Computed volume per atom, density of states at the Fermi level and density of crystals of space group Imm2

Values of volume per atom, density of states at the Fermi level and density were calculated for 7 crystals of space group Imm2 using PBEsol in the unnamed plane-wave code and are tabulated here. Mean atomic masses are taken from the chemical formulas, not from the calculations.

```
crystal    volume per atom (Å³)  DOS at the Fermi level (states/eV per atom)  density (g/cm³)  mean atomic mass (u)
VNiAg                     13.16                                        0.742              9.1                    73
VNiAu                     13.26                                        0.738             12.8                   102
VNiCu                     11.36                                        0.680              8.4                    58
HfNb3N4                   10.89                                        0.420              9.8                    64
Nb3CrN4                   10.02                                        0.373              8.0                    48
Nb2CS                     13.19                                        0.209              7.2                    57
In2BSb2As                 26.04                                        0.073              5.9                    93
```

As a rule, the density rises as the density of states at the Fermi level rises, although individual crystals deviate. The tendency does not hold for VNiAg and VNiAu. Although VNiAg has a higher density of states at the Fermi level (0.742 states/eV per atom against 0.738 states/eV per atom), its density is lower (9.1 g/cm³ against 12.8 g/cm³). Splitting the table, the 3 crystals that contain vanadium give a mean density of states at the Fermi level of 0.720 states/eV per atom and the others a mean of 0.269 states/eV per atom.